The table lists layer spacing and work function for 17 sheets that contain selenium, calculated with PBE+D3(BJ) in VASP.

| crystal | form | layer spacing (Å) | work function (eV) |
|---|---|---|---|
| ReMoSe4 | 2 layers | 6.409 | 4.170 |
| ReSeS | 2 layers | 6.333 | 4.185 |
| Ta2SnSe6 | 2 layers | 5.857 | 5.165 |
| Hf3TiSe8 | 2 layers | 6.064 | 5.280 |
| TaSnSe4 | 2 layers | 5.947 | 5.295 |
| VSbSe4 | 2 layers | 5.688 | 5.296 |
| TiSe2 | parallel, Se over Ti | 6.178 | 5.312 |
| VSnSe4 | 2 layers | 5.795 | 5.378 |
| ZrSnTe2Se2 | 2 layers | 6.542 | 5.399 |
| TaSnSeS3 | 2 layers | 5.791 | 5.408 |
| Ta2PdSe2S4 | 2 layers | 5.904 | 5.475 |
| Ta2Se3S | 2 layers | 6.246 | 5.527 |
| NbSe2 | parallel, Se over Se | 6.742 | 5.547 |
| TiMoSe4 | 3 layers | 6.268 | 5.560 |
| TiSnSe3S | 2 layers | 5.987 | 5.691 |
| LuTaSe2S2 | 2 layers | 5.853 | 5.694 |
| TiSnSe2S2 | 2 layers | 5.912 | 5.887 |

Work function and layer spacing show no clear relation in this table.